Here we collect the effective hole mass and effective electron mass of 7 single layers. Every value was calculated with WC, using FLEUR MaX-R8.1. For the geometry, we relied on structures that had already been relaxed with PBEsol.

| crystal | hole mass (mₑ) | electron mass (mₑ) |
|---|---|---|
| PbTe | 0.436 | 0.1 |
| ScSbS3 | 0.463 | 0.3 |
| HfO2 | 1.637 | 1.4 |
| Sc2Te2Se | 0.174 | 0.5 |
| HfS2 | 0.237 | 0.4 |
| HfSe2 | 0.164 | 0.3 |
| GeS | 0.188 | 0.2 |

The effective electron mass does not follow the effective hole mass in any obvious way across this set of crystals. Looking down the effective hole mass column, the largest value belongs to HfO2 (1.637 mₑ) and the smallest to HfSe2 (0.164 mₑ).